**Values of minimum direct gap, electron affinity and ionisation energy for films with (11-20) faces**

Each row holds one of 18 films with (11-20) faces. The columns give minimum direct gap, electron affinity and ionisation energy. The values come from calculations with LDA in VASP 6.6.1. Before these calculations, all structures were relaxed with PBEsol.

<table>
<tr><th>crystal</th><th>crystal structure</th><th>film</th><th>minimum direct gap (eV)</th><th>electron affinity (eV)</th><th>ionisation energy (eV)</th></tr>
<tr><td>LiBiO3(11-20)</td><td>R-3c</td><td>10.8 Å</td><td>0.17</td><td>7.5</td><td>7.6</td></tr>
<tr><td>Al3AsP2(11-20)</td><td>P3m1</td><td>5.9 Å</td><td>0.39</td><td>5.4</td><td>5.7</td></tr>
<tr><td>AsP(11-20)</td><td>R3m</td><td>9.1 Å</td><td>0.15</td><td>5.0</td><td>5.2</td></tr>
<tr><td>ScGaHgO4(11-20)</td><td>R3m</td><td>8.3 Å</td><td>1.61</td><td>4.9</td><td>6.5</td></tr>
<tr><td>GaIn2As3(11-20)</td><td>P3m1</td><td>8.4 Å</td><td>0.87</td><td>4.3</td><td>5.1</td></tr>
<tr><td>VAlC2(11-20)</td><td>R3m</td><td>6.5 Å</td><td>0.69</td><td>4.2</td><td>4.7</td></tr>
<tr><td>GaSb(11-20)</td><td>wurtzite</td><td>10.8 Å</td><td>0.92</td><td>4.1</td><td>4.9</td></tr>
<tr><td>CuH(11-20)</td><td>wurtzite</td><td>7.1 Å</td><td>0.78</td><td>4.0</td><td>4.8</td></tr>
<tr><td>Mg2AsI(11-20)</td><td>P3m1</td><td>8.2 Å</td><td>1.22</td><td>4.0</td><td>5.1</td></tr>
<tr><td>AgInTe2(11-20)</td><td>P3m1</td><td>4.6 Å</td><td>1.60</td><td>4.0</td><td>5.6</td></tr>
<tr><td>SrCdSnH2(11-20)</td><td>P3m1</td><td>7.1 Å</td><td>0.69</td><td>3.9</td><td>4.6</td></tr>
<tr><td>ScAl2InN4(11-20)</td><td>P3m1</td><td>5.0 Å</td><td>1.22</td><td>3.9</td><td>5.0</td></tr>
<tr><td>MgZnSe2(11-20)</td><td>P3m1</td><td>6.1 Å</td><td>2.38</td><td>3.8</td><td>6.2</td></tr>
<tr><td>BaTlSiH(11-20)</td><td>P3m1</td><td>11.3 Å</td><td>0.68</td><td>3.6</td><td>3.9</td></tr>
<tr><td>TlSbPBr(11-20)</td><td>R3m</td><td>7.9 Å</td><td>1.15</td><td>3.4</td><td>4.5</td></tr>
<tr><td>NaBiS2(11-20)</td><td>R-3m</td><td>8.0 Å</td><td>1.88</td><td>3.3</td><td>5.0</td></tr>
<tr><td>SrCdF4(11-20)</td><td>R-3m</td><td>5.9 Å</td><td>4.01</td><td>3.1</td><td>6.8</td></tr>
<tr><td>Y2SO2(11-20)</td><td>P-3m1</td><td>7.5 Å</td><td>2.54</td><td>2.4</td><td>4.8</td></tr>
</table>

The minimum direct gap is largest for SrCdF4(11-20) (4.01 eV). It is smallest for AsP(11-20) (0.15 eV). Where the minimum direct gap is larger, the electron affinity is usually smaller. One exception is ScGaHgO4(11-20). Its minimum direct gap of 1.61 eV exceeds the 0.68 eV of BaTlSiH(11-20). Its electron affinity, 4.9 eV, is nevertheless larger than the 3.6 eV of BaTlSiH(11-20).